**Table of mean nearest-neighbour distance and formation energy for crystals that contain aluminium**

Each row gives the calculated mean nearest-neighbour distance and formation energy for one of 10 crystals that contain aluminium. The calculations used r2SCAN, run in VASP. Not all of these crystals need be attainable in practice. Calculations of this type cannot decide that, and some exist only on paper.

| crystal | mean nearest-neighbour distance (Å) | formation energy (eV/atom) |
|---|---|---|
| LaAlCu2O4 (C2/m) | 1.90 | -2.24 |
| YAlN2 (P4/mmm) | 2.28 | -1.24 |
| Al3NiPtMo (Amm2) | 2.60 | -0.60 |
| ZrAlAu (half-Heusler) | 2.72 | -0.67 |
| ScAl2InO6 (Cm) | 1.90 | -2.98 |
| Hf2AlCu (Heusler) | 2.84 | -0.21 |
| Al3Ru2 (P-3m1) | 2.49 | -0.50 |
| AlCuS2 (R3m) | 2.23 | -0.86 |
| Al3GaO6 (R3) | 1.87 | -3.05 |
| Al6Co2RhRu3 (Cmmm) | 2.52 | -0.77 |

Of all entries, Hf2AlCu has the largest mean nearest-neighbour distance, at 2.84 Å. Al3GaO6 has the smallest, at 1.87 Å. Crystals with a larger mean nearest-neighbour distance tend to have a higher formation energy as well. ZrAlAu and Al3Ru2 depart from this. ZrAlAu has the larger mean nearest-neighbour distance (2.72 Å against 2.49 Å), yet its formation energy is lower (-0.67 eV/atom against -0.50 eV/atom).